### Minimum direct gap and ionisation energy in a set of films that contain tin

To get a feel for how such data can be read, we start from a table of 8 films that contain tin. Their minimum direct gap and ionisation energy were calculated with optB88-vdW in CP2K 2026.2.

| crystal | crystal structure | film | minimum direct gap (eV) | ionisation energy (eV) |
|---|---|---|---|---|
| Hf3Sn3S4O8(010) | – | 7 Å, S at the surface | 1.49 | 7.0 |
| Hf3Sn3Se4O8(010) | – | 7 Å, Se at the surface | 0.89 | 5.9 |
| SnPbSe2(11-20) | R-3m | 4.3 Å | 1.43 | 4.8 |
| SnS2(110) | Pa-3 | 4.5 Å | 1.63 | 6.1 |
| Si3Sn(010) | Fmm2 | 9.6 Å, H-capped | 1.07 | 4.7 |
| SnS(010) | Pnma | 8.0 Å | 1.12 | 5.1 |
| HfSnO4(010) | – | 7 Å, O at the surface | 2.26 | 8.1 |
| ZnSnAs2(110) | I-42d | 6.2 Å | 0.51 | 4.9 |

The minimum direct gap and the ionisation energy generally go up together here: where the minimum direct gap is larger, the ionisation energy is usually higher too. Not every pair follows the trend, however. SnPbSe2(11-20) has a larger minimum direct gap than Hf3Sn3Se4O8(010), with 1.43 eV compared with 0.89 eV, but its ionisation energy of 4.8 eV is lower than the 5.9 eV of Hf3Sn3Se4O8(010). Of all the crystals listed, HfSnO4(010) has the largest minimum direct gap (2.26 eV) and ZnSnAs2(110) the smallest (0.51 eV).